Below are 13 nickel-doped crystals. For each, the table gives change in volume per atom, distance to the site's neighbours and density of states near the Fermi level, calculated with r2SCAN in the unnamed plane-wave code.

```
crystal  crystal structure                      defect  change in volume (%)  mean distance to neighbours (Å)  DOS within 0.4 eV of the Fermi level (states/eV per atom)
Co                     fcc  Ni-doped, cell of 27 atoms                  -0.2                           2.4815                                                       0.77
MnGaCo2            Heusler  Ni-doped, cell of 32 atoms                   0.3                           2.4780                                                       0.71
CoS              NiAs type  Ni-doped, cell of 36 atoms                   0.4                           2.3974                                                       0.61
GaFe3             P6_3/mmc  Ni-doped, cell of 24 atoms                  -0.3                           2.5682                                                       0.59
Cu3Pt           Cu3Au type  Ni-doped, cell of 32 atoms                  -1.2                           2.5462                                                       0.51
ScAl             CsCl type  Ni-doped, cell of 32 atoms                  -1.9                           2.6298                                                       0.46
Au5Sn                  R32  Ni-doped, cell of 24 atoms                  -2.4                           2.8525                                                       0.40
BaSrSi4              P-3m1  Ni-doped, cell of 24 atoms                  -2.2                           2.1910                                                       0.33
Cu4Pd                 C2/m  Ni-doped, cell of 30 atoms                  -1.3                           2.5299                                                       0.33
AlPd             CsCl type  Ni-doped, cell of 32 atoms                  -1.0                           2.5682                                                       0.33
W4Si7Ge               Amm2  Ni-doped, cell of 36 atoms                  -0.1                           2.5994                                                       0.28
Pd2Si                P-62m  Ni-doped, cell of 27 atoms                  -1.2                           2.3304                                                       0.22
Al5Rh2            P6_3/mmc  Ni-doped, cell of 28 atoms                  -1.4                           2.4619                                                       0.18
```

At the top of the range is Ni-doped Au5Sn, with the largest distance to the site's neighbours: 2.8525 Å. At the bottom is Ni-doped BaSrSi4, with 2.1910 Å. Compare distance to the site's neighbours with change in volume per atom. No clear pattern emerges in this table. Ni-doped MnGaCo2 and Ni-doped Al5Rh2 have nearly the same distance to the site's neighbours, 2.4780 Å and 2.4619 Å. Their change in volume per atom differs clearly: 0.3 % against -1.4 %. The 3 crystals that contain silicon have a mean distance to the site's neighbours of 2.3736 Å. The others average 2.5514 Å.